# Calculated volume per atom and density for crystals of space group Amm2 that contain oxygen

Listed below are 8 crystals of space group Amm2 that contain oxygen together with their volume per atom and density. The values come from PBEsol calculations performed in VASP 6.6.1. The mean atomic mass requires no calculation beyond the chemical formula of each crystal.

| crystal | mean atomic mass (u) | volume per atom (Å³) | density (g/cm³) |
|---|---|---|---|
| Li2NbVO6 | 25.4 | 13.0 | 3.2 |
| CsNbO3 | 54.8 | 17.0 | 5.3 |
| TaNbO5 | 50.6 | 13.8 | 6.1 |
| CeZr3O8 | 45.1 | 11.6 | 6.5 |
| Zr2HfTiO8 | 44.7 | 10.7 | 6.9 |
| RbKTa2O6 | 58.2 | 12.9 | 7.5 |
| TaPb2AsO6 | 76.6 | 14.6 | 8.7 |
| Hf3WO8 | 70.6 | 10.5 | 11.2 |

Among the crystals listed, Hf3WO8 has the highest density, at 11.2 g/cm³, while Li2NbVO6 has the lowest, at 3.2 g/cm³. Crystals with a higher density tend to have a higher mean atomic mass as well, although the trend is not without exceptions.

Zr2HfTiO8 and CsNbO3 run counter to this tendency. Zr2HfTiO8 has the higher density of the two, 6.9 g/cm³ against 5.3 g/cm³, but a lower mean atomic mass, 44.7 u against 54.8 u. Density is mean atomic mass over volume per atom. For CsNbO3, the volume per atom of 17.0 Å³ exceeds the 10.7 Å³ of Zr2HfTiO8 by enough to make CsNbO3 the less dense of the two, even though its atoms are heavier. A mean density of 4.9 g/cm³ is found for the 3 crystals that contain niobium, against 8.2 g/cm³ for all other entries.